# A table of crystals that contain tantalum with their formation energy and mean nearest-neighbour distance

In this exercise we examine 20 crystals that contain tantalum. The table reports their formation energy and mean nearest-neighbour distance, each calculated with PBE+D3(BJ) as implemented in VASP.

```
crystal              formation energy (eV/atom)  mean nearest-neighbour distance (Å)
TaAsF8 (Cmmm)                            -2.547                                1.905
Ta2PN2F (Pc)                             -1.219                                2.131
TaCl4 (C2/m)                             -1.408                                2.377
TaW2MoS8 (Pmm2)                          -1.011                                2.412
TaW3S8 (P-6m2)                           -0.991                                2.421
Ta2ReMoS8 (Pmm2)                         -0.945                                2.422
TiTa2MoS8 (Pmm2)                         -1.111                                2.434
TaWSeS3 (Pm)                             -0.951                                2.443
YTaBr3Cl5 (P1)                           -1.662                                2.452
TaS2 (R3m)                               -1.168                                2.465
TaW3Se4S4 (P-6m2)                        -0.799                                2.486
Ta2Se4S (Cm)                             -0.642                                2.507
ZrTaW2Se6S2 (Pm)                         -0.798                                2.510
TaSn2SeS5 (P3m1)                         -0.648                                2.557
TaWSe4 (P-3m1)                           -0.666                                2.565
TaSe2 (R3m)                              -0.807                                2.593
TaSe2 (CdI2 type)                        -0.790                                2.596
ScTaSb2Cl2 (P2/m)                        -0.669                                2.636
TaNbTe2Se2 (Cm)                          -0.606                                2.646
Ta3Bi3Te4Se2 (P3m1)                      -0.051                                2.922
```

On the whole, crystals with a higher formation energy also have a larger mean nearest-neighbour distance. One exception is TaW2MoS8. Its formation energy of -1.011 eV/atom exceeds the -1.662 eV/atom of YTaBr3Cl5, while its mean nearest-neighbour distance, at 2.412 Å, is smaller than that of YTaBr3Cl5, at 2.452 Å. A second exception is found in Ta2ReMoS8 and TaS2: Ta2ReMoS8 has the higher formation energy (-0.945 eV/atom against -1.168 eV/atom), yet its mean nearest-neighbour distance of 2.422 Å is smaller than that of TaS2, which is 2.465 Å.

Calculations such as these cannot tell us whether every crystal listed can actually be made, and some are known only on paper.